# Data set on gold vacancies, with defect formation energy and outward shift of the neighbours

PET-OMat-S calculations in UPET 0.3.1 gave the defect formation energy and outward shift of the neighbours listed here for 12 gold vacancies.

```
crystal   crystal structure                                                                  defect  defect formation energy (eV)  mean outward shift of neighbours (Å)
InAuSe2                   –                                     Au vacancy, sheet, cell of 35 atoms                        -0.696                                 -0.31
LaAu2                  Imma                                            Au vacancy, cell of 23 atoms                        -0.031                                 -0.21
AuSb2                  Pa-3                                            Au vacancy, cell of 23 atoms                         1.173                                 -0.19
In4AuPt                R-3m                                            Au vacancy, cell of 23 atoms                         1.373                                 -0.11
SrGa2Au2             P4/nmm                              Au vacancy (4-fold site), cell of 29 atoms                         0.941                                 -0.08
Li2AuP             P6_3/mmc  Au vacancy, +1.2% biaxial strain in the (0001) plane, cell of 71 atoms                         0.654                                 -0.07
Cu2Au             CdI2 type                                            Au vacancy, cell of 26 atoms                         0.608                                 -0.06
AuPd                   R-3m  Au vacancy, −0.5% biaxial strain in the (0001) plane, cell of 31 atoms                         0.725                                 -0.05
Au2Pd                I4/mmm                                            Au vacancy, cell of 26 atoms                         0.999                                 -0.04
Nb3Au                 Pm-3n                                            Au vacancy, cell of 31 atoms                         3.434                                 -0.04
Ta5AuS                F-43m                                            Au vacancy, cell of 27 atoms                         1.761                                 -0.03
Zr3Au                 Pm-3n                                            Au vacancy, cell of 31 atoms                         2.243                                  0.02
```

- The largest outward shift of the neighbours was found for the Au vacancy in Zr3Au, at 0.02 Å. The smallest outward shift of the neighbours was that of the Au vacancy in InAuSe2, at -0.31 Å.
- Where the defect formation energy was higher, the outward shift of the neighbours was mostly larger too.
- The comparison of the Au vacancy in AuSb2 with the Au vacancy in Cu2Au ran the other way. With 1.173 eV against 0.608 eV, the Au vacancy in AuSb2 had the higher defect formation energy, yet its outward shift of the neighbours of -0.19 Å was smaller than the -0.06 Å of the Au vacancy in Cu2Au.

Only neutral defects were considered. Their energies assume exchange of atoms with the pure elements.